Ionisation energy, band gap and electron affinity computed for a set of films with (010) faces that contain oxygen

Each of the 17 films with (010) faces that contain oxygen in the table was calculated with HSE06@PBE in GPAW, and the table gives the resulting ionisation energy, band gap and electron affinity. The crystal structures used here had been relaxed beforehand with PBEsol.

| crystal | crystal structure | film | ionisation energy (eV) | band gap (eV) | electron affinity (eV) |
|---|---|---|---|---|---|
| Ge2PNO(010) | Cc | 9.3 Å | 6.24 | 2.132 | 4.111 |
| GeSnO4(010) | P2_1/c | 7.4 Å | 8.71 | 2.508 | 6.197 |
| Li2PdO2(010) | Immm | 5.7 Å | 5.43 | 3.031 | 2.403 |
| Mg3Cd2O5(010) | Immm | 8.9 Å | 6.25 | 3.104 | 3.143 |
| ZrGeO4(010) | Cmmm | 13.4 Å | 8.72 | 3.104 | 5.612 |
| HfO2(010) | – | 8 Å, Hf at the surface | 4.91 | 3.348 | 1.559 |
| ZrO2(010) | P2_1/c | 10.4 Å | 4.76 | 3.471 | 1.288 |
| SrCa3O4(010) | C2/m | 6.9 Å | 4.76 | 3.534 | 1.226 |
| SiO2(010) | Cc | 13.1 Å | 7.86 | 3.568 | 4.294 |
| SnSiO4(010) | P2_1/c | 4.6 Å | 9.32 | 3.736 | 5.585 |
| SiGeN2O(010) | Cc | 11.3 Å | 7.52 | 3.888 | 3.631 |
| TeO2(010) | P2_12_12_1 | 7.4 Å | 6.64 | 4.415 | 2.229 |
| HfSnO4(010) | P2_1/m | 3.5 Å | 9.01 | 4.516 | 4.492 |
| LaTaO4(010) | Cmc2_1 | 7.3 Å | 7.59 | 5.235 | 2.360 |
| YNbO4(010) | C2/c | 16.4 Å | 8.32 | 5.313 | 3.003 |
| PbCO3(010) | Pnma | 5.2 Å | 7.89 | 5.496 | 2.390 |
| AlHO2(010) | Pnma | 4.3 Å | 9.88 | 5.753 | 4.128 |

Of all the entries, GeSnO4(010) reaches the largest electron affinity and SrCa3O4(010) the smallest, with 6.197 eV and 1.226 eV respectively. There is a general tendency for a higher ionisation energy to go with a larger electron affinity. The tendency does not hold for PbCO3(010) and Ge2PNO(010). Although the ionisation energy of PbCO3(010) is higher (7.89 eV compared with 6.24 eV), its electron affinity of 2.390 eV is smaller than the 4.111 eV of Ge2PNO(010). Separating the table into crystals that contain tin and those that do not gives mean electron affinities of 5.425 eV for the 3 in the first group and 2.955 eV for the rest.